Calculated values of density and minimum direct gap across crystals that contain nitrogen

Using SIESTA 5.4.2 at the vdW-DF-cx level, we calculated the density and minimum direct gap of 13 crystals that contain nitrogen. The results are tabulated below.

```
crystal              density (g/cm³)  minimum direct gap (eV)
AlB2N3 (Fmm2)                    2.6                    3.411
AlBN2 (Amm2)                     2.7                    3.060
BN (zinc blende)                 3.4                    8.827
MgGeN2 (Pna2_1)                  4.3                    2.554
GaAlN2 (Cm)                      4.7                    2.926
MgSnN2 (I-42d)                   4.9                    0.999
AlGa2N3 (P3m1)                   5.1                    2.300
Rb2Zr2Au2PN3 (Fmm2)              5.4                    0.737
HfPN3 (Amm2)                     5.8                    0.682
ZnGeN2 (Pna2_1)                  6.0                    1.793
HfZn4Si2GeN8 (P1)                6.2                    2.939
GaInN2 (P3m1)                    6.4                    0.149
Rb2Hf2Au2PN3 (Fmm2)              6.7                    0.868
```

The density and the minimum direct gap broadly move in opposite directions: crystals with a higher density mostly show a smaller minimum direct gap. HfZn4Si2GeN8 and MgSnN2 go against this tendency. HfZn4Si2GeN8 has the higher density (6.2 g/cm³ against 4.9 g/cm³), yet its minimum direct gap is larger (2.939 eV against 0.999 eV). In terms of density, the extremes are Rb2Hf2Au2PN3 (6.7 g/cm³) and AlB2N3 (2.6 g/cm³).